What follows is a table of elastic constant C11 and maximum zone-centre phonon frequency without LO shift for 8 crystals of space group R-3m, computed with PBE in the unnamed code.

```
crystal   C11 (GPa)  max. phonon at Γ, no LO shift (cm⁻¹)
Sc4GaN5         397                                 646.6
Sb               88                                 146.1
CaAg4Bi2         93                                 144.7
FePd            256                                 231.2
Sc4AlN5         414                                 677.7
Zr3Hf2N5        449                                 507.2
Sc4InN5         389                                 624.8
LiBiTe2          60                                 181.9
```

The elastic constant C11 ranges from 60 GPa for LiBiTe2 up to 449 GPa for Zr3Hf2N5. The maximum zone-centre phonon frequency without LO shift and the elastic constant C11 mostly move together in this table, with a higher maximum zone-centre phonon frequency without LO shift usually meaning a higher elastic constant C11. Compare Sc4GaN5 with Zr3Hf2N5: the maximum zone-centre phonon frequency without LO shift is 646.6 cm⁻¹ for Sc4GaN5 and 507.2 cm⁻¹ for Zr3Hf2N5, so Sc4GaN5 has the higher maximum zone-centre phonon frequency without LO shift. Even so, its elastic constant C11 of 397 GPa is lower than the 449 GPa of Zr3Hf2N5. LiBiTe2 and CaAg4Bi2 go against the trend as well. The maximum zone-centre phonon frequency without LO shift of LiBiTe2 is higher (181.9 cm⁻¹ compared with 144.7 cm⁻¹), but its elastic constant C11 (60 GPa) is lower than that of CaAg4Bi2 (93 GPa). Take Sc4AlN5 414 GPa, Sc4GaN5 397 GPa, Sc4InN5 389 GPa. Only one element is replaced each time, by the next one down the same group, and the elastic constant C11 goes down at each step. The 4 crystals that contain nitrogen have a mean elastic constant C11 of 412 GPa, the others one of 124 GPa.